### Poisson's ratio and volume per atom across elemental crystals

The table lists 13 elemental crystals with their Poisson's ratio and volume per atom. All values come from vdW-DF-cx calculations run in SIESTA.

```
crystal	Poisson's ratio	volume per atom (Å³)
S (Pm-3m)	0.41	17.06
Sn (Pm-3m)	0.37	28.89
Si (P6_3/mmc)	0.23	20.60
Ti (fcc)	0.35	16.85
Pt (fcc)	0.41	15.20
Sn (P6_3/mmc)	0.28	35.91
Ge (P6_3/mmc)	0.23	23.85
Ta (bcc)	0.36	17.80
Au (fcc)	0.40	17.23
Se (P3_121)	0.25	24.25
W (bcc)	0.29	15.89
Ge (P4_32_12)	0.19	21.43
In (bcc)	0.46	26.81
```

In the table, Sn (P6_3/mmc) has the largest volume per atom. That value is 35.91 Å³. At the other end sits Pt, with 15.20 Å³. Now compare the Poisson's ratio with the volume per atom. In this table there is no clear relation between them.